The table below lists the band gap, density and lattice parameter c of 12 crystals of space group I-42d, all calculated with PBE+D3(BJ) in VASP.

| crystal | band gap (eV) | density (g/cm³) | c (Å) |
|---|---|---|---|
| CdSnSb2 | 0.000 | 5.7 | 12.921 |
| AlCuTe2 | 1.242 | 5.3 | 11.938 |
| NaS2 | 1.962 | 2.3 | 11.528 |
| GaCuSe2 | 0.169 | 5.5 | 11.113 |
| AlCuSe2 | 1.052 | 4.8 | 11.012 |
| SnS2 | 1.636 | 3.8 | 10.483 |
| AlCuS2 | 1.887 | 3.5 | 10.426 |
| ZnCl2 | 3.986 | 3.1 | 10.344 |
| GeS2 | 2.271 | 3.3 | 9.294 |
| SiSe2 | 2.186 | 4.1 | 9.270 |
| AlCuO2 | 0.000 | 4.6 | 8.492 |
| MgIn2Se4 | 1.089 | 5.2 | 8.410 |

As a rule, though not without exceptions, the band gap is smaller where the density is higher. AlCuTe2 and AlCuO2 do not fit the pattern. The density of AlCuTe2, 5.3 g/cm³, is higher than that of AlCuO2, 4.6 g/cm³, but its band gap is larger: 1.242 eV versus 0.000 eV. The same holds for GeS2 compared with NaS2. Although GeS2 has a higher density (3.3 g/cm³ versus 2.3 g/cm³), its band gap of 2.271 eV is larger than the value of 1.962 eV for NaS2.